**Calculated volume per atom and minimum direct gap of crystals of space group P-3m1**

We calculated the volume per atom and minimum direct gap of 13 crystals of space group P-3m1 with PBEsol, using the unnamed code, and the results are collected in the following table. Unlike the other columns, the mean atomic mass is determined by the formula alone and is not a result of the calculations.

| crystal | volume per atom (Å³) | mean atomic mass (u) | minimum direct gap (eV) |
|---|---|---|---|
| MgZnO2 | 9.531 | 30.4 | 1.9 |
| Li2SnN2 | 9.996 | 32.1 | 2.3 |
| MgZn2N2 | 10.809 | 36.6 | 0.3 |
| ScGaCu2O4 | 11.731 | 38.2 | 1.5 |
| MgSc2HfO6 | 12.038 | 38.9 | 3.4 |
| Rb4TaGaF12 | 17.677 | 45.6 | 4.3 |
| Ba3Zr2TiO9 | 13.858 | 52.4 | 2.7 |
| Lu2Ge2O5 | 14.658 | 63.9 | 0.9 |
| BaMg2As2 | 26.395 | 67.2 | 1.5 |
| Sr3SeS2 | 27.608 | 67.7 | 2.6 |
| LaIn2N3 | 14.249 | 68.4 | 0.9 |
| In2AuCl3 | 26.256 | 88.8 | 1.2 |
| La2Se3 | 28.821 | 102.9 | 1.7 |

For most of the crystals, a higher mean atomic mass goes together with a larger volume per atom. One departure from the trend involves LaIn2N3 and Rb4TaGaF12: LaIn2N3 has the higher mean atomic mass of the two (68.4 u versus 45.6 u) but the smaller volume per atom (14.249 Å³ versus 17.677 Å³). Comparable values of the mean atomic mass (67.7 u for Sr3SeS2, 68.4 u for LaIn2N3) are accompanied by distinctly different values of the volume per atom (27.608 Å³ and 14.249 Å³).